This table lists the mean nearest-neighbour distance and surface energy of 9 films that contain cadmium. The values were calculated with MACE-MPA-0 in MACE 0.3.16.

```
crystal,crystal structure,film,mean nearest-neighbour distance (Å),surface energy (J/m²)
HgCdTe2(11-20),P3m1,11.7 Å,2.83,0.108
CdTe(110),zinc blende,7.0 Å,2.82,0.179
ZnCdSe2(11-20),R3m,8.4 Å,2.50,0.249
CdAs(001),Pbca,12.3 Å,2.57,0.394
MgCdSe2(11-20),R-3m,7.9 Å,2.64,0.410
Cd2As2O7(110),C2/m,5.5 Å,1.82,0.446
AlInCdO4(11-20),R3m,6.6 Å,1.98,0.780
MgZn4CdO6(010),Cm,15.1 Å,1.99,0.848
MgZnCdO3(11-20),P3m1,5.0 Å,1.97,0.903
```

- Of all crystals in the table, MgZnCdO3(11-20) has the highest surface energy, at 0.903 J/m². HgCdTe2(11-20) has the lowest surface energy, at 0.108 J/m².
- The mean nearest-neighbour distance and the surface energy seem to move in opposite directions. There may be exceptions to this.
- Comparing MgCdSe2(11-20) and ZnCdSe2(11-20) shows an exception. The mean nearest-neighbour distance is larger for MgCdSe2(11-20) (2.64 Å) than for ZnCdSe2(11-20) (2.50 Å). The surface energy, however, is higher for MgCdSe2(11-20) (0.410 J/m²) than for ZnCdSe2(11-20) (0.249 J/m²).